## Calculated distance to the site's neighbours and change in volume per atom of point defects in crystals that contain antimony

Calculated distance to the site's neighbours and change in volume per atom (method LDA, code unnamed) are tabulated for 9 point defects in crystals that contain antimony.

<table>
<tr><th>crystal</th><th>crystal structure</th><th>defect</th><th>mean distance to neighbours (Å)</th><th>change in volume (%)</th></tr>
<tr><td>AuSb2</td><td>Pa-3</td><td>Ag-doped, cell of 24 atoms</td><td>2.750</td><td>0.0</td></tr>
<tr><td>Ga3InSb4</td><td>R3m</td><td>Hg-doped, cell of 32 atoms</td><td>2.713</td><td>0.8</td></tr>
<tr><td>GaIn3SbP3</td><td>R3m</td><td>Cd-doped, cell of 32 atoms</td><td>2.570</td><td>1.0</td></tr>
<tr><td>Al2InBSb4</td><td>R3m</td><td>Be-doped, cell of 32 atoms</td><td>2.526</td><td>0.3</td></tr>
<tr><td>Al3Ga3Sb5As</td><td>Cm</td><td>Te-doped, cell of 24 atoms</td><td>2.719</td><td>0.9</td></tr>
<tr><td>Ga3BSbP3</td><td>Pmm2</td><td>N-doped, cell of 32 atoms</td><td>1.772</td><td>-1.2</td></tr>
<tr><td>GaInSbAs</td><td>R3m</td><td>Be-doped, cell of 28 atoms</td><td>2.377</td><td>-2.7</td></tr>
<tr><td>Nb3Sb</td><td>P4_2/mmc</td><td>25% Pb, −2.4% biaxial strain in the (001) plane</td><td>2.910</td><td>0.9</td></tr>
<tr><td>Li3Sb</td><td>P6_3/mmc</td><td>16.7% Mg</td><td>2.959</td><td>7.7</td></tr>
</table>

In the table, N-doped Ga3BSbP3 has the smallest distance to the site's neighbours, 1.772 Å, and Li3Sb with 16.7% Mg the largest, 2.959 Å. The change in volume per atom follows the distance to the site's neighbours in most cases: a larger distance to the site's neighbours, a larger change in volume per atom. Ag-doped AuSb2 and Cd-doped GaIn3SbP3 do not follow this: Ag-doped AuSb2 has the larger distance to the site's neighbours (2.750 Å against 2.570 Å), but its change in volume per atom is smaller (0.0 % against 1.0 %). The mean distance to the site's neighbours is 2.430 Å for the 5 crystals that contain gallium and 2.786 Å for all others.